The minimum direct gap, density and volume per atom of crystals that contain oxygen

In the table I have put together the minimum direct gap, density and volume per atom of 10 crystals that contain oxygen. I calculated every value myself in VASP at the PBEsol+U level.

\begin{tabular}{lrrrr}
\hline
crystal & structure & minimum direct gap (eV) & density (g/cm³) & volume per atom (Å³) \\
\hline
LiCuO2 & C2/m & 1.12 & 4.741 & 8.973 \\
InCuO2 & P6\_3/mmc & 1.23 & 6.410 & 13.625 \\
AlInCu2O4 & C2/m & 1.73 & 5.898 & 11.716 \\
TaVO5 & Pmc2\_1 & 2.02 & 4.723 & 15.665 \\
TaNbO5 & Pmc2\_1 & 2.69 & 4.852 & 17.301 \\
CuScO2 & R-3m & 2.75 & 4.646 & 12.554 \\
Ba2ZrTiO6 & Amm2 & 2.76 & 6.090 & 13.898 \\
TiO2 & Fd-3m & 3.62 & 1.730 & 25.550 \\
TiSiO4 & F-43m & 4.41 & 1.828 & 21.192 \\
SiO2 & Fd-3m & 5.48 & 1.941 & 17.130 \\
\hline
\end{tabular}

- When I compared the minimum direct gap with the volume per atom, a larger minimum direct gap was most of the time linked to a larger volume per atom.
- For CuScO2 and TaVO5, the relation is reversed. The minimum direct gap of CuScO2 is larger (2.75 eV against 2.02 eV), but its volume per atom is smaller (12.554 Å³ against 15.665 Å³).
- At the top of the range for minimum direct gap is SiO2 with 5.48 eV, and at the bottom is LiCuO2 with 1.12 eV.